## Calculated Debye temperature and lattice parameter a for crystals with the zinc-blende structure

Calculations with PET-OMAD-S in UPET 0.3.1 provide the Debye temperature and lattice parameter a of the 9 crystals with the zinc-blende structure compiled below.

\begin{tabular}{lrr}
\hline
crystal & elastic Debye temperature (K) & a (Å) \\
\hline
GeC & 704 & 4.56 \\
GaN & 596 & 4.50 \\
GaP & 401 & 5.44 \\
TaC & 348 & 4.79 \\
BeTe & 321 & 5.61 \\
GaAs & 311 & 5.66 \\
GaSb & 234 & 6.11 \\
GeSn & 230 & 6.11 \\
GaBi & 152 & 6.33 \\
\hline
\end{tabular}

Among the entries, the highest Debye temperature belongs to GeC, at 704 K, and the lowest to GaBi, at 152 K. A higher Debye temperature generally goes with a smaller lattice parameter a in this set. GeC and GaN run counter to this trend. The Debye temperature is 704 K for GeC and 596 K for GaN, whereas the lattice parameter a is 4.56 Å and 4.50 Å, so that the lattice parameter a of GeC is larger despite its higher Debye temperature.